I ran LDA calculations in CP2K 2026.2 for 10 crystals that contain boron, and the table gives their densities of states near the Fermi level. Before these calculations, I relaxed the crystal structures with PBEsol. The mean atomic mass is fixed by the formula of each crystal, so it is not an output of the calculations.

```
crystal,structure,DOS within 0.2 eV of the Fermi level (states/eV per atom),mean atomic mass (u)
Cr3B2,P4/mbm,0.769,35.52
VCr3B3C,Amm2,0.656,31.42
Sc3CoB2C2,Imm2,0.654,29.93
CrFeB4,P-6m2,0.480,25.18
ScB4As5,R3m,0.398,46.28
FeB4,Pnnm,0.368,19.82
YScB2N4,P4/mmm,0.250,26.44
ZnSnB4,Pmmm,0.225,37.89
GaBSbN,R3m,0.130,54.08
GaInB2N4,P4/mmm,0.092,32.77
```

The highest density of states near the Fermi level in the table belongs to Cr3B2 (0.769 states/eV per atom), the lowest to GaInB2N4 (0.092 states/eV per atom). There is no clear trend linking the density of states near the Fermi level to the mean atomic mass in these results. The 3 crystals that contain nitrogen have a mean density of states near the Fermi level of 0.157 states/eV per atom, the others a mean of 0.507 states/eV per atom.